For 11 crystals of space group P-6m2 that contain copper, the volume per atom, basal-plane product of resistivity and mean free path and c-axis Drude plasma energy were calculated with PBEsol in VASP 6.6.1 and are given in the table. The mean atomic mass follows from the chemical formula alone.

```
crystal  volume per atom (Å³)  basal-plane product of resistivity and mean free path (×10⁻¹⁶ Ω m²)  c-axis Drude plasma energy (eV)  mean atomic mass (u)
AlCu3                  12.265                                                                11.28                             7.43                  54.4
Al2CuAg                14.757                                                                 9.51                             6.71                  56.3
Ni3Cu                  10.617                                                                 5.75                             5.01                  59.9
Co2NiCu                10.636                                                                 6.25                             5.54                  60.0
Co3Cu                  10.577                                                                 6.41                             5.21                  60.1
NiCu5                  11.164                                                                 6.21                             5.85                  62.7
InCu5                  13.383                                                                 9.86                             7.36                  72.1
Cu5Sn                  13.900                                                                 8.29                             7.33                  72.7
CuRu5                  13.147                                                                 4.96                             4.76                  94.8
Cu3Pt                  12.568                                                                 6.87                             6.27                  96.4
Cu2SnBi                19.658                                                                 8.77                             6.74                 113.7
```

A higher c-axis Drude plasma energy mostly goes with a larger basal-plane product of resistivity and mean free path in this table. NiCu5 and Co3Cu are one exception to this tendency: NiCu5 has the higher c-axis Drude plasma energy (5.85 eV against 5.21 eV), yet its basal-plane product of resistivity and mean free path is smaller (6.21 ×10⁻¹⁶ Ω m² against 6.41 ×10⁻¹⁶ Ω m²). Another exception concerns Cu5Sn and Al2CuAg. The c-axis Drude plasma energy of Cu5Sn is higher (7.33 eV against 6.71 eV), but its basal-plane product of resistivity and mean free path is smaller (8.29 ×10⁻¹⁶ Ω m² against 9.51 ×10⁻¹⁶ Ω m² for Al2CuAg). The 3 crystals that contain nickel have a mean c-axis Drude plasma energy of 5.47 eV. The others have a mean c-axis Drude plasma energy of 6.48 eV.